## Notes on fluorine-doped crystals that contain carbon: distance to the site's neighbours, change in volume per atom and substitution energy

We look at 12 fluorine-doped crystals that contain carbon in this table. The distance to the site's neighbours, change in volume per atom and substitution energy were calculated with SevenNet-0, using SevenNet 0.13.0.

```
crystal     crystal structure                                                            defect  mean distance to neighbours (Å)  change in volume (%)  substitution energy (eV)
Hf4BC3                  Pm-3m                                         F-doped, cell of 32 atoms                             2.38                  −0.4                      −3.5
HfC                    I4/mmm  F-doped, +1% biaxial strain in the (001) plane, cell of 32 atoms                             2.45                   0.0                      −2.8
HfTiC2                 P4/mmm                                         F-doped, cell of 32 atoms                             2.40                   0.1                      −3.8
ZrHfC2                   R-3m                                         F-doped, cell of 28 atoms                             2.48                   0.5                      −3.3
HfTaC2                 P4/mmm                                         F-doped, cell of 32 atoms                             2.45                   0.6                      −2.0
Si2C3                   I-4m2                                         F-doped, cell of 50 atoms                             2.19                   0.6                      −1.3
Ti4CN3                  Pm-3m                                         F-doped, cell of 32 atoms                             2.25                   1.0                      −1.6
Zr2Ta5C7                 R-3m                                         F-doped, cell of 42 atoms                             2.51                   1.0                      −1.5
TiTaCN                    R3m                                         F-doped, cell of 28 atoms                             2.43                   1.2                      −1.4
Hf2Ta3NbC6                 Pm                                         F-doped, cell of 24 atoms                             2.45                   1.2                      −2.0
Zr2Ti2CN3                R-3m                                         F-doped, cell of 32 atoms                             2.39                   1.3                      −0.4
ZrTiCN                    R3m                                         F-doped, cell of 28 atoms                             2.42                   1.5                      −1.2
```

The largest change in volume per atom belongs to F-doped ZrTiCN (1.5 %). The smallest change in volume per atom belongs to F-doped Hf4BC3 (−0.4 %). In most cases a higher substitution energy goes with a larger change in volume per atom. The tendency does not always hold. For F-doped Si2C3 the substitution energy is −1.3 eV, for F-doped Hf2Ta3NbC6 it is −2.0 eV. The change in volume per atom of F-doped Si2C3 is 0.6 %, which is smaller than the 1.2 % of F-doped Hf2Ta3NbC6. Among the crystals that contain nitrogen, 4 in all, the mean change in volume per atom is 1.2 %. Among the others it is 0.5 %. All defects here are neutral, and their energies refer to atoms exchanged with the pure elements.